The table lists substitution energy, change in volume per atom and distance to the site's neighbours for 16 lead-doped crystals, calculated with PBEsol in Quantum ESPRESSO 7.5.

| crystal | crystal structure | defect | substitution energy (eV) | change in volume (%) | mean distance to neighbours (Å) |
|---|---|---|---|---|---|
| TlPt5Si | P4/mmm | Pb-doped, +2.25% biaxial strain in the (001) plane, cell of 28 atoms | −0.4 | 0.184 | 2.897 |
| Li2InPd | F-43m | Pb-doped, cell of 32 atoms | 0.2 | 0.794 | 2.765 |
| Nb3In | Pm-3n | Pb-doped, cell of 32 atoms | 0.3 | 0.349 | 2.961 |
| NiPdSiGe | Pm | Pb-doped, cell of 32 atoms | 1.3 | 2.384 | 2.736 |
| InN | wurtzite | Pb-doped, cell of 36 atoms | 1.7 | 1.186 | 2.225 |
| Al2In3P5 | R3m | Pb-doped, cell of 30 atoms | 1.8 | 2.494 | 2.726 |
| Sc3In2N5 | C2/m | Pb-doped, cell of 30 atoms | 2.5 | 1.776 | 2.386 |
| AlIn2N3 | P3m1 | Pb-doped, cell of 36 atoms | 3.8 | 2.946 | 2.359 |
| LiNbO3 | R-3 | Pb-doped, cell of 40 atoms | 4.1 | 5.804 | 2.418 |
| Na3CaYSe4 | P-43m | Pb-doped, cell of 36 atoms | 4.2 | 0.970 | 2.870 |
| InAlN2 | R3m | Pb-doped, cell of 28 atoms | 4.2 | 3.969 | 2.314 |
| MoN | P6_3/mmc | Pb-doped, cell of 32 atoms | 6.6 | 3.332 | 2.364 |
| ZrHfN2 | P-6m2 | Pb-doped, cell of 36 atoms | 6.8 | 2.367 | 2.476 |
| ZrN | rock salt | Pb-doped, cell of 32 atoms | 7.1 | 2.583 | 2.411 |
| Al3InO6 | R3 | Pb-doped, cell of 40 atoms | 8.0 | 5.316 | 2.247 |
| HfTi3N4 | R-3m | Pb-doped, cell of 32 atoms | 9.0 | 4.637 | 2.335 |

The substitution energy of Pb-doped HfTi3N4, 9.0 eV, is the highest in the table. That of Pb-doped TlPt5Si, −0.4 eV, is the lowest. On the whole, substitution energy follows change in volume per atom: the larger the change in volume per atom, the higher the substitution energy, with exceptions. Pb-doped LiNbO3 and Pb-doped ZrN go against this: Pb-doped LiNbO3 has the larger change in volume per atom (5.804 % against 2.583 %) but the lower substitution energy (4.1 eV against 7.1 eV). Pb-doped Al2In3P5 and Pb-doped Na3CaYSe4 give another counterexample. The change in volume per atom of Pb-doped Al2In3P5, 2.494 %, is larger than the 0.970 % of Pb-doped Na3CaYSe4, while the substitution energy of Pb-doped Al2In3P5, 1.8 eV, is lower than the 4.2 eV of Pb-doped Na3CaYSe4. Each defect is neutral, and its energy is for atoms exchanged with the pure elements.